Calculated formation energy, density of states near the Fermi level and mean nearest-neighbour distance for crystals that contain tin

We consider 10 crystals that contain tin. Their formation energy, density of states near the Fermi level and mean nearest-neighbour distance were calculated with SIESTA at the RPBE level and are listed below. The mean atomic mass follows from the formula and is therefore not a calculated result.

| crystal | formation energy (eV/atom) | mean atomic mass (u) | DOS within 0.2 eV of the Fermi level (states/eV per atom) | mean nearest-neighbour distance (Å) |
|---|---|---|---|---|
| NbGe2Sn (P-4m2) | 0.527 | 89 | 0.80 | 2.6310 |
| Ni2AgSn (F-43m) | 0.167 | 86 | 0.70 | 2.7352 |
| CoNi3Sn4 (R3) | 0.082 | 89 | 0.68 | 2.6773 |
| Ni3RuSn4 (R3) | 0.004 | 94 | 0.53 | 2.6866 |
| Ni3IrSn4 (R3m) | -0.020 | 105 | 0.52 | 2.6652 |
| SnSb7 (R-3) | 0.119 | 121 | 0.49 | 3.0295 |
| Ba4AlSn3 (Pmm2) | -0.652 | 117 | 0.47 | 3.3323 |
| SiSnPbC (P3m1) | 0.689 | 92 | 0.33 | 2.2845 |
| CuAg2Sn (Pmmn) | 0.059 | 99 | 0.30 | 2.9314 |
| SnGeSiC (P3m1) | 0.440 | 58 | 0.06 | 2.1427 |

Of the crystals listed, NbGe2Sn has the highest density of states near the Fermi level, 0.80 states/eV per atom, and SnGeSiC the lowest, 0.06 states/eV per atom. For this set, the mean atomic mass and the density of states near the Fermi level appear to be unrelated. A mean density of states near the Fermi level of 0.61 states/eV per atom is found for the 4 crystals that contain nickel, compared with 0.41 states/eV per atom for the rest.